Table of distance to the site's neighbours and change in volume per atom for point defects in crystals that contain titanium

The table below lists the distance to the site's neighbours and change in volume per atom of 13 point defects in crystals that contain titanium, calculated with MACE-MPA-0 in MACE.

| crystal | crystal structure | defect | mean distance to neighbours (Å) | change in volume (%) |
|---|---|---|---|---|
| TiMoN2 | P-6 | 16.7% Hf | 2.15 | 2.39 |
| ZrHf2Ti3N6 | P2/m | 8.33% S | 2.43 | 3.55 |
| TiNiSi4 | P4/mmm | Cu-doped, cell of 24 atoms | 2.42 | 0.78 |
| TiNbCo4 | F-43m | Ru-doped, cell of 24 atoms | 2.45 | 1.46 |
| Ti3Ga | P6_3/mmc | Mn-doped, cell of 24 atoms | 2.82 | -1.82 |
| TiO2 | I4_1/amd | 12.5% H | 2.00 | -0.95 |
| Ti5Nb2C3N4 | R3m | 25% O | 2.25 | 0.84 |
| ZrTi3O8 | P2 | P-doped, cell of 24 atoms | 2.21 | 6.32 |
| HfTi5N6 | P2/m | 20% W | 2.16 | 0.39 |
| Ti2SnC | P6_3/mmc | Pb-doped, cell of 32 atoms | 3.09 | 0.52 |
| Ti2Rh | I4/mcm | 25% Ag | 2.75 | 2.05 |
| TiSiC2 | P6_3mc | 12.5% Sb | 2.12 | 3.22 |
| Sr2TiO4 | I4/mmm | 5% Se | 2.59 | 4.11 |

The smallest change in volume per atom is obtained for Mn-doped Ti3Ga (-1.82 %) and the largest change in volume per atom for P-doped ZrTi3O8 (6.32 %). No consistent tendency linking change in volume per atom to distance to the site's neighbours can be made out from these data.